### Calculated surface energy, work function and mean nearest-neighbour distance of films that contain nickel

This entry collects surface energy, work function and mean nearest-neighbour distance for 11 films that contain nickel. The values come from PBEsol calculations carried out in Quantum ESPRESSO.

```
crystal,crystal structure,film,surface energy (J/m²),work function (eV),mean nearest-neighbour distance (Å)
CoNi2Si6(001),Immm,17.0 Å,1.562,4.846,2.2948
NiPdGe2(100),Pmn2_1,5.2 Å,1.402,4.472,2.3532
ZnNi2Cu(110),Heusler,4.0 Å,1.907,4.857,2.4068
MnAlNi2(110),Heusler,4.0 Å,2.044,4.606,2.4158
TlNi2Se2(101),I4/mmm,3.7 Å,0.501,4.517,2.4346
AlNi(110),CsCl type,12.1 Å,1.810,4.858,2.4462
Ni3Ru(100),Pmmn,8.2 Å,2.347,5.250,2.4582
Fe3Ni(111),Cu3Au type,8.0 Å,2.489,5.027,2.4741
NiRu3(110),Pmmm,4.3 Å,2.477,5.215,2.4947
Al3Ni2Pt(100),Cmmm,4.1 Å,1.695,4.880,2.5004
YNi(010),Pnma,8.2 Å,1.449,3.465,2.5450
```

Ni3Ru(100) has the largest work function in the table, at 5.250 eV, while YNi(010) has the smallest, at 3.465 eV. On the whole, the surface energy tends to be higher where the work function is larger. The tendency does not hold for Al3Ni2Pt(100) and MnAlNi2(110). Although Al3Ni2Pt(100) has a larger work function (4.880 eV, against 4.606 eV for MnAlNi2(110)), its surface energy of 1.695 J/m² is lower than the 2.044 J/m² of MnAlNi2(110). TlNi2Se2(101) and YNi(010) also run against the trend: TlNi2Se2(101) has the larger work function (4.517 eV against 3.465 eV), yet its surface energy of 0.501 J/m² is lower than that of YNi(010) (1.449 J/m²). A similar work function does not guarantee a similar surface energy: NiPdGe2(100) and TlNi2Se2(101) have a work function of 4.472 eV and 4.517 eV, but a surface energy of 1.402 J/m² and 0.501 J/m².